# Films that contain silicon: ionisation energy, minimum direct gap, surface energy relative to the bulk and H2 and electron affinity

The table below lists 9 films that contain silicon with their ionisation energy, minimum direct gap, surface energy relative to the bulk and H2 and electron affinity, all calculated with PBE in CP2K 2026.2.

```
crystal	crystal structure	film	ionisation energy (eV)	minimum direct gap (eV)	surface energy against bulk and H2 (J/m²)	electron affinity (eV)
SiC(110)	zinc blende	4.6 Å, H-capped	5.3	3.174	-0.11	2.314
Si3Sn(11-20)	R3m	8.1 Å, H-capped	4.7	1.328	0.08	3.408
SiGe2Sn3(11-20)	P3m1	8.6 Å, H-capped	4.6	0.793	0.24	3.938
SiGe(11-20)	wurtzite	11.9 Å, H-capped	4.6	1.510	0.25	3.326
SiGe4Sn(11-20)	P3m1	8.2 Å, H-capped	4.6	1.148	0.28	3.702
Si5Ge(010)	Imm2	11.6 Å, H-capped	4.5	1.019	0.09	3.483
Si2Ge3Sn(100)	I-4m2	4.1 Å, H-capped	4.4	1.397	0.24	3.049
Si3Ge(010)	Cc	6.7 Å, H-capped	4.4	1.046	0.10	3.669
SiGe7(110)	C2/m	13.0 Å, H-capped	4.0	0.370	0.30	3.603
```

The electron affinity and the minimum direct gap tend to move in opposite directions in this table. SiGe4Sn(11-20) and Si5Ge(010) go against this: the electron affinity of SiGe4Sn(11-20) is larger (3.702 eV against 3.483 eV), yet its minimum direct gap is larger (1.148 eV against 1.019 eV). The extremes of the minimum direct gap are SiC(110) at 3.174 eV and SiGe7(110) at 0.370 eV.